The table below covers 9 crystals that contain lithium. The minimum direct gap, effective hole mass and volume per atom in it were calculated with r2SCAN, using VASP 6.6.1.

| crystal | structure | minimum direct gap (eV) | hole mass (mₑ) | volume per atom (Å³) |
|---|---|---|---|---|
| LiPN2 | I-42d | 5.3 | 1.2 | 9.3 |
| Li4AlGa3O8 | P1 | 4.4 | 1.3 | 10.6 |
| LiGaO2 | Pna2_1 | 3.9 | 1.2 | 10.8 |
| LiTaTeO6 | Imma | 3.7 | 1.3 | 14.8 |
| Li4Nb4SO7 | Cm | 1.7 | 0.7 | 10.4 |
| LiRePb2O6 | Fm-3m | 1.7 | 0.5 | 12.5 |
| Li6BiSb | R-3m | 1.6 | 0.3 | 18.0 |
| NaLi2LaBi2 | P-3m1 | 1.2 | 0.3 | 25.9 |
| LiLaV2O7 | I-4m2 | 0.8 | 1.3 | 11.7 |

Now compare minimum direct gap with volume per atom: crystals with a larger minimum direct gap mostly have a smaller volume per atom. Against the trend, LiGaO2 has a larger minimum direct gap than Li4Nb4SO7, 3.9 eV against 1.7 eV, and a volume per atom that is larger, 10.8 Å³ against 10.4 Å³. Likewise for LiTaTeO6 and LiLaV2O7: LiTaTeO6 comes with the larger minimum direct gap (3.7 eV versus 0.8 eV), and still the volume per atom of LiTaTeO6 is larger than that of LiLaV2O7, 14.8 Å³ as opposed to 11.7 Å³. Among these crystals, LiPN2 has the largest minimum direct gap, 5.3 eV, while LiLaV2O7 has the smallest, 0.8 eV.